**Screening of crystals of two elements: formation energy and degree of spin polarisation near the Fermi level**

The table below lists the formation energy and degree of spin polarisation near the Fermi level of 10 crystals of two elements, calculated with RPBE in SIESTA.

| crystal | structure | formation energy (eV/atom) | degree of spin polarisation (%) |
|---|---|---|---|
| AgRu | WC type | 0.5912 | 0.31 |
| Ta2Co | antifluorite | 0.3069 | 22.25 |
| Co3Ru | Cmmm | 0.1516 | 41.48 |
| Co3Ir | Cmmm | 0.0333 | 56.66 |
| Co3Rh | Cmmm | 0.0542 | 61.99 |
| CoAg | WC type | 0.4607 | 70.76 |
| Co3Cu | Cmmm | 0.1278 | 73.09 |
| Co3Pd | Cmmm | 0.0963 | 77.51 |
| CoPt | CsCl type | 0.0489 | 88.28 |
| VO2 | P4_2/mnm | −2.3912 | 99.90 |

The highest degree of spin polarisation near the Fermi level in the table belongs to VO2, with 99.90 %. At the other end of the range lies AgRu, with 0.31 %. The data suggest an inverse tendency: where the formation energy is higher, the degree of spin polarisation near the Fermi level is usually lower. Co3Cu and Co3Ir go against this tendency. Co3Cu has the higher formation energy of the two (0.1278 eV/atom against 0.0333 eV/atom). Yet its degree of spin polarisation near the Fermi level is higher: 73.09 % against 56.66 %.